**A look at band gap, Young's modulus and volume per atom across crystals with the zinc-blende structure**

Below you'll find the band gap, Young's modulus and volume per atom of 6 crystals with the zinc-blende structure. Everything was calculated in GPAW at the RPBE+D3 level.

```
crystal  band gap (eV)  Young's modulus (GPa)  volume per atom (Å³)
GaN                1.5                  238.1                12.097
GaP                1.7                  122.8                21.060
AlAs               1.6                  101.7                23.225
GaAs               0.4                  101.0                23.628
AlSb               1.3                   75.4                29.637
GaSb               0.0                   73.6                29.555
```

Young's modulus and volume per atom mostly pull in opposite directions in this table. AlSb and GaSb don't follow the trend. The Young's modulus of AlSb is 75.4 GPa, that of GaSb 73.6 GPa, yet AlSb has the larger volume per atom: 29.637 Å³ against 29.555 Å³. The range of Young's modulus runs from 73.6 GPa for GaSb up to 238.1 GPa for GaN.